### Crystals that contain zirconium and their density and minimum optical phonon frequency

For 17 crystals that contain zirconium, the density and minimum optical phonon frequency were calculated with MACE-MPA-0. The program used was MACE. The table below shows the results.

| crystal | structure | density (g/cm³) | min. optical phonon at Γ (cm⁻¹) |
|---|---|---|---|
| Sr2Zr2Se5O | Amm2 | 4.7 | -78.0 |
| Zr2HfTa5Si4 | Cmm2 | 11.1 | 62.4 |
| ZrSi2 | Fddd | 5.0 | 133.7 |
| CaZrRu2O6 | R32 | 6.3 | -208.9 |
| Zr2Au | I4/mmm | 10.0 | 90.2 |
| ZrGeO4 | Pmmm | 5.4 | 47.1 |
| ZrHf2Pb3O9 | Cmm2 | 9.1 | -59.9 |
| Zr2SiN3 | P-3m1 | 6.4 | 125.0 |
| ZrSiGe2 | Pmm2 | 5.6 | -70.1 |
| Zr4HfO10 | I4/m | 6.9 | 91.7 |
| Ba3Zr3In2C2 | P-4m2 | 5.8 | -204.5 |
| BaCaZr2O6 | Amm2 | 5.0 | -93.1 |
| ZrHfNb2O8 | Amm2 | 7.2 | 52.0 |
| ZrVSe4 | Pc | 5.9 | 51.9 |
| ZrGeO4 | Pc | 5.7 | 89.0 |
| Zr2NiPtSi2 | P2_1/m | 8.6 | 89.8 |
| Zr2GeSnO8 | Cmm2 | 5.7 | 90.3 |

Of all crystals in the table, ZrSi2 has the highest minimum optical phonon frequency and CaZrRu2O6 the lowest. Knowing the density of a crystal in this table does not tell us much about its minimum optical phonon frequency. When a phonon frequency in the table is negative, read it as imaginary. A structure with imaginary frequencies is not stable in the form in which it was computed.